### Surface energy, work function and mean nearest-neighbour distance computed for films with (10-10) faces that contain tin

For 7 films with (10-10) faces that contain tin I have put together the surface energy, work function and mean nearest-neighbour distance below. None of these numbers are measured. They come from LDA calculations run in VASP 6.6.1.

| crystal | crystal structure | film | surface energy (J/m²) | work function (eV) | mean nearest-neighbour distance (Å) |
|---|---|---|---|---|---|
| LiCu2Sn(10-10) | P6_3/mmc | 10.9 Å | 1.730 | 4.92 | 2.4424 |
| LiAuSn2(10-10) | P-3m1 | 14.9 Å | 0.829 | 4.05 | 2.6498 |
| CuSn(10-10) | NiAs type | 14.1 Å | 1.056 | 4.60 | 2.5411 |
| Mg2Sn(10-10) | P-62m | 4.9 Å | 0.555 | 3.78 | 2.9671 |
| CuPtSn2(10-10) | P-3m1 | 3.5 Å | 1.039 | 4.57 | 2.5794 |
| CoSn(10-10) | P6/mmm | 14.9 Å | 1.779 | 4.60 | 2.5239 |
| AgAuSn2(10-10) | P-3m1 | 14.9 Å | 0.837 | 4.47 | 2.7500 |

CoSn(10-10) has the highest surface energy in the table, at 1.779 J/m². The lowest surface energy belongs to Mg2Sn(10-10), at 0.555 J/m². On the whole, the work function goes up with the surface energy: where the surface energy is higher, the work function is mostly larger too. Compare CoSn(10-10) with LiCu2Sn(10-10): the surface energy is 1.779 J/m² for CoSn(10-10) and 1.730 J/m² for LiCu2Sn(10-10), so CoSn(10-10) has the higher surface energy. Even so, its work function of 4.60 eV is smaller than the 4.92 eV of LiCu2Sn(10-10).